Band gaps across crystals that contain chlorine

I ran G0W0@PBE calculations in VASP for 8 crystals that contain chlorine, and the table collects their band gaps. Structure relaxation was done earlier with LDA, and I kept those structures here. The mean atomic mass column comes from the chemical formula alone.

<table>
<tr><th>crystal</th><th>structure</th><th>mean atomic mass (u)</th><th>band gap (eV)</th></tr>
<tr><td>Li2ICl</td><td>R-3m</td><td>44.1</td><td>5.26</td></tr>
<tr><td>K2SnCl6</td><td>Fm-3m</td><td>45.5</td><td>4.68</td></tr>
<tr><td>YClO</td><td>P4/nmm</td><td>46.8</td><td>6.39</td></tr>
<tr><td>NaICl2</td><td>R-3m</td><td>55.2</td><td>4.13</td></tr>
<tr><td>CsKCl2</td><td>P4/mmm</td><td>60.7</td><td>7.42</td></tr>
<tr><td>LaClO</td><td>P4/nmm</td><td>63.5</td><td>6.31</td></tr>
<tr><td>YBiCl2O2</td><td>P4mm</td><td>66.8</td><td>4.14</td></tr>
<tr><td>Cs4BrCl3</td><td>Pmmm</td><td>89.7</td><td>7.20</td></tr>
</table>

I looked for a link between mean atomic mass and band gap here and did not find a clear one. Band gap ranges from 4.13 eV for NaICl2 up to 7.42 eV for CsKCl2.